Calculations with PBE in CP2K yielded the density of states near the Fermi level and work function of 16 films that contain indium, which are listed below. All structures used here were relaxed beforehand with PBEsol.

```
crystal          crystal structure                     film  DOS within 0.2 eV of the Fermi level (states/eV per atom)  work function (eV)
InNi2Sb(100)                Pmn2_1                    3.8 Å                                                      0.725                4.13
InPb4Te5(110)               I4/mmm                    6.4 Å                                                      0.211                4.28
BaIn4(100)                  I4/mmm                    9.9 Å                                                      0.493                3.78
Ga4In(100)                  P4/nbm                   11.4 Å                                                      0.424                3.96
In2AuSn2(010)                 Fmm2                    9.7 Å                                                      0.433                4.16
AlIn2P3(10-10)               P-3m1                   13.0 Å                                                      0.259                4.65
In3Pt2Sn(111)                    –  15 Å, Sn at the surface                                                      0.455                4.31
La2InNi2(100)               P4/mbm                   11.3 Å                                                      0.771                2.62
In2WMoAs2(100)                C2/m                    4.7 Å                                                      1.083                4.04
InAgSn(010)                   Amm2                    5.2 Å                                                      0.497                4.06
TaInSe2(11-20)               P-6m2                    5.1 Å                                                      0.508                4.25
In2Pt(111)                       –  15 Å, In at the surface                                                      0.393                4.06
InSn(010)                     C2/m                   10.1 Å                                                      0.521                3.94
GaInSe2(110)                P4/mmm                    5.7 Å                                                      0.336                4.40
InCu2Au2Sn(100)               I4mm                    8.0 Å                                                      0.364                4.59
Zr2InC(10-10)             P6_3/mmc                   14.4 Å                                                      0.529                3.31
```

As a rule, though not without exceptions, crystals whose work function is larger have a lower density of states near the Fermi level. One departure from the trend involves InNi2Sb(100) and BaIn4(100): InNi2Sb(100) has the larger work function of the two (4.13 eV versus 3.78 eV) but the higher density of states near the Fermi level (0.725 states/eV per atom versus 0.493 states/eV per atom). A further exception is found for TaInSe2(11-20) and Ga4In(100). Although TaInSe2(11-20) has the larger work function (4.25 eV against 3.96 eV), its density of states near the Fermi level is higher than that of Ga4In(100) (0.508 states/eV per atom against 0.424 states/eV per atom). A similar work function does not imply a similar density of states near the Fermi level, as In2WMoAs2(100) (4.04 eV, 1.083 states/eV per atom) and In2Pt(111) (4.06 eV, 0.393 states/eV per atom) show. The largest work function in the table is that of AlIn2P3(10-10), at 4.65 eV, whereas La2InNi2(100), at 2.62 eV, has the smallest.